### Calculated density, lattice parameter a and density of states near the Fermi level of crystals of space group I4/mmm

We report here the density, lattice parameter a and density of states near the Fermi level of 10 crystals of space group I4/mmm, as calculated at the HSE12s level in the unnamed code. The mean atomic mass is not a calculated quantity but follows directly from the chemical formula.

```
crystal     density (g/cm³)  mean atomic mass (u)  a (Å)  DOS within 0.2 eV of the Fermi level (states/eV per atom)
TaVGe                 10.57                101.51  3.762                                                       0.60
NiAgSn                 8.99                 95.09  4.055                                                       0.46
TaNbGe                11.18                115.50  3.810                                                       0.44
NiAuSn                12.06                124.79  4.060                                                       0.42
HfTaGe                13.08                144.02  3.859                                                       0.33
InNiSn                 8.43                 97.41  4.367                                                       0.27
Al4Co2AgRu             7.13                 54.34  3.995                                                       0.19
Al4Co2RhRu             7.41                 53.72  4.093                                                       0.14
WSi2                  10.00                 80.00  3.201                                                       0.05
MoSi2                  6.40                 50.71  3.184                                                       0.05
```

In general, the mean atomic mass tends to be higher where the density of states near the Fermi level is higher. This tendency is not without exceptions. TaVGe has a higher density of states near the Fermi level than HfTaGe (0.60 states/eV per atom against 0.33 states/eV per atom), yet its mean atomic mass is lower (101.51 u against 144.02 u). The 3 crystals that contain germanium have a mean density of states near the Fermi level of 0.46 states/eV per atom, compared with 0.23 states/eV per atom for the remainder.